Calculated minimum direct gap, mean nearest-neighbour distance and electron affinity of films with (100) faces

The following table contains calculated values of minimum direct gap, mean nearest-neighbour distance and electron affinity for 7 films with (100) faces. The calculations were carried out in GPAW 26.7.0 with PBEsol.

| crystal | crystal structure | film | minimum direct gap (eV) | mean nearest-neighbour distance (Å) | electron affinity (eV) |
|---|---|---|---|---|---|
| GePbSeS(100) | Pmn2_1 | 6.1 Å | 0.9 | 2.5403 | 4.05 |
| In4AsPN2(100) | – | 8 Å, As at the surface | 0.9 | 2.2197 | 4.32 |
| Ga3SbAs2(100) | I-4m2 | 4.1 Å | 1.0 | 2.4494 | 3.93 |
| Al2GaAs3(100) | I-4m2 | 10.1 Å | 1.2 | 2.4469 | 4.54 |
| SrTiO3(100) | I4/mcm | 11.0 Å | 2.5 | 1.9914 | 3.80 |
| Si2CN4(100) | Aea2 | 13.8 Å | 3.8 | 1.4895 | 2.89 |
| SiO2(100) | P4_12_12 | 7.5 Å | 5.5 | 1.6330 | 2.47 |

- The mean nearest-neighbour distance ranges from 1.4895 Å for Si2CN4(100) to 2.5403 Å for GePbSeS(100).
- As a rule, crystals with a larger minimum direct gap are seen to have a smaller mean nearest-neighbour distance, although there are exceptions.
- An exception to this tendency is formed by Ga3SbAs2(100) and In4AsPN2(100). The minimum direct gap of Ga3SbAs2(100) is larger (1.0 eV against 0.9 eV), yet its mean nearest-neighbour distance (2.4494 Å) is larger than that of In4AsPN2(100) (2.2197 Å).